## Crystals that contain tantalum: calculated formation energy and mean nearest-neighbour distance

Using r2SCAN in VASP, we computed the formation energy and mean nearest-neighbour distance of 19 crystals that contain tantalum. The table summarizes what came out.

| crystal | formation energy (eV/atom) | mean nearest-neighbour distance (Å) |
|---|---|---|
| TaW6Mo (R-3m) | -0.06 | 2.75 |
| TaNbAl10 (R-3) | -0.24 | 2.73 |
| TaAl10Cu (R-3) | -0.06 | 2.72 |
| TaRu6W (P4/mmm) | -0.11 | 2.70 |
| TaP (I4_1md) | -1.01 | 2.53 |
| TaNb3P4 (R-3m) | -0.64 | 2.52 |
| HfTiTa2Si8 (Pm) | -0.39 | 2.52 |
| TaVNi6 (Pmm2) | -0.26 | 2.46 |
| Ta2Co9Mo (R3m) | 0.00 | 2.46 |
| TaVWP3 (Cm) | -0.76 | 2.43 |
| NaLiTa2S6 (Amm2) | -1.07 | 2.34 |
| Hf2Ta3C5 (C2/m) | -0.94 | 2.25 |
| Ta4WC5 (R-3m) | -0.53 | 2.22 |
| Ta3WC4 (Pmmm) | -0.48 | 2.22 |
| Ta2VC3 (C2/c) | -0.65 | 2.14 |
| TaRuPb2O6 (P4/mmm) | -1.85 | 2.13 |
| KLiTa2O6 (Cmmm) | -2.88 | 2.12 |
| TaNbAg2O6 (C2) | -2.14 | 1.99 |
| LuTa2AlO8 (P2) | -3.39 | 1.93 |

The formation energy spans a range from -3.39 eV/atom for LuTa2AlO8 up to 0.00 eV/atom for Ta2Co9Mo. The table shows a positive tendency between mean nearest-neighbour distance and formation energy. A larger mean nearest-neighbour distance mostly comes with a higher formation energy. When TaP and Ta3WC4 are compared, the tendency is reversed: TaP has the larger mean nearest-neighbour distance, 2.53 Å against 2.22 Å, yet its formation energy is lower, -1.01 eV/atom against -0.48 eV/atom. The mean formation energy is -2.56 eV/atom among the 4 crystals that contain oxygen and -0.48 eV/atom among those that do not. Although the mean nearest-neighbour distance of Ta2VC3 (2.14 Å) almost matches that of KLiTa2O6 (2.12 Å), the formation energy does not: -0.65 eV/atom against -2.88 eV/atom.